**Comparing defect formation energy and density of states near the Fermi level among point defects in crystals that contain tungsten**

Using VASP with LDA, the defect formation energy and density of states near the Fermi level were calculated for 15 point defects in crystals that contain tungsten, and the results are gathered in the table.

```
crystal    crystal structure                                                                 defect  defect formation energy (eV)  DOS within 0.4 eV of the Fermi level (states/eV per atom)
TaWS4                      –                                     W vacancy, sheet, cell of 35 atoms                         6.196                                                       0.48
TaWMo3P5                P3m1                       Mo-on-P antisite (site 4 of 5), cell of 30 atoms                         4.907                                                       0.41
Ti3WN4                 P-3m1                             Ti vacancy (site 2 of 2), cell of 31 atoms                         3.936                                                       0.42
WMoSi3Ge                P4mm  W-on-Si antisite (next to 4 Ge, 4 Mo, 1 Si and 1 W), cell of 24 atoms                         3.780                                                       0.32
TaCo3CuW                 R3m                                           Ta vacancy, cell of 23 atoms                         3.667                                                       1.26
NbW2MoSi8               P2/m              Si vacancy (next to 2 Mo, 5 Si and 3 W), cell of 23 atoms                         3.244                                                       0.38
NbWS4                      –              S vacancy (next to 2 Nb and 1 W), sheet, cell of 35 atoms                         3.032                                                       0.46
WMoSi4                  Cmmm              Si vacancy (next to 3 Mo, 5 Si and 2 W), cell of 47 atoms                         2.875                                                       0.25
WSi2                  I4/mmm                                           Si vacancy, cell of 26 atoms                         2.858                                                       0.33
VW2N3                    R32                                      W-on-V antisite, cell of 24 atoms                         2.837                                                       0.50
TaWMoP3                 P3m1                                           Mo vacancy, cell of 23 atoms                         2.500                                                       0.39
HfTi2WSi8                 Pm                      Hf-on-Ti antisite (site 2 of 2), cell of 24 atoms                         0.272                                                       0.39
WMo3N4                 P-3m1                       W-on-Mo antisite (site 1 of 2), cell of 32 atoms                         0.246                                                       0.40
HfWN                    P31m                                     Hf-on-W antisite, cell of 27 atoms                        -1.645                                                       0.31
NbWO4                   Cmmm                                     Nb-on-W antisite, cell of 24 atoms                        -2.061                                                       0.43
```

The highest defect formation energy in the table belongs to the W vacancy in TaWS4 (6.196 eV), and the lowest to the Nb-on-W antisite in NbWO4 (-2.061 eV). For these crystals, the density of states near the Fermi level and the defect formation energy appear to vary independently of each other.

The energies below are for neutral defects, where atoms are exchanged with the pure elements.